# Computed values of band gap, electron affinity and ionisation energy across films that contain magnesium

The following table contains 12 films that contain magnesium. For each, the band gap, electron affinity and ionisation energy were computed with r2SCAN in VASP 6.6.1. Prior to these calculations, all structures were relaxed with PBE.

<table>
<tr><th>crystal</th><th>crystal structure</th><th>film</th><th>band gap (eV)</th><th>electron affinity (eV)</th><th>ionisation energy (eV)</th></tr>
<tr><td>Mg4SnPb(110)</td><td>–</td><td>10 Å, Sn at the surface</td><td>0.3</td><td>3.393</td><td>3.718</td></tr>
<tr><td>Mg2Sn(111)</td><td>–</td><td>12 Å, Mg at the surface</td><td>0.4</td><td>3.013</td><td>3.462</td></tr>
<tr><td>Mg2Pb(110)</td><td>antifluorite</td><td>4.9 Å</td><td>0.5</td><td>3.283</td><td>3.772</td></tr>
<tr><td>MgBe2Pb2S5(100)</td><td>C2/m</td><td>12.9 Å</td><td>1.1</td><td>4.473</td><td>5.589</td></tr>
<tr><td>MgZnO2(11-20)</td><td>R3m</td><td>6.5 Å</td><td>2.5</td><td>3.371</td><td>5.856</td></tr>
<tr><td>MgTi2O5(001)</td><td>Cmcm</td><td>15.2 Å</td><td>2.6</td><td>3.857</td><td>6.412</td></tr>
<tr><td>Mg2TeS(010)</td><td>Cm</td><td>10.8 Å</td><td>2.9</td><td>3.026</td><td>5.885</td></tr>
<tr><td>MgS(10-10)</td><td>P6_3mc</td><td>7.0 Å</td><td>3.3</td><td>3.601</td><td>6.929</td></tr>
<tr><td>MgTe(10-10)</td><td>wurtzite</td><td>4.0 Å</td><td>3.4</td><td>2.643</td><td>6.077</td></tr>
<tr><td>MgH2(001)</td><td>rutile</td><td>9.0 Å</td><td>4.0</td><td>1.751</td><td>5.760</td></tr>
<tr><td>MgBeO2(11-20)</td><td>P3m1</td><td>9.1 Å</td><td>4.1</td><td>1.504</td><td>5.627</td></tr>
<tr><td>BaMgC2O6(11-20)</td><td>R-3m</td><td>7.6 Å</td><td>4.4</td><td>2.360</td><td>6.734</td></tr>
</table>

A larger band gap mostly goes together with a higher ionisation energy in this table. Not every pair follows the trend, however. MgBeO2(11-20) has a larger band gap than MgTi2O5(001), with 4.1 eV compared with 2.6 eV, but its ionisation energy of 5.627 eV is lower than the 6.412 eV of MgTi2O5(001). The 3 crystals that contain lead have a mean band gap of 0.6 eV, compared with 3.1 eV for the remaining ones. The largest band gap in the table belongs to BaMgC2O6(11-20) (4.4 eV), the smallest to Mg4SnPb(110) (0.3 eV).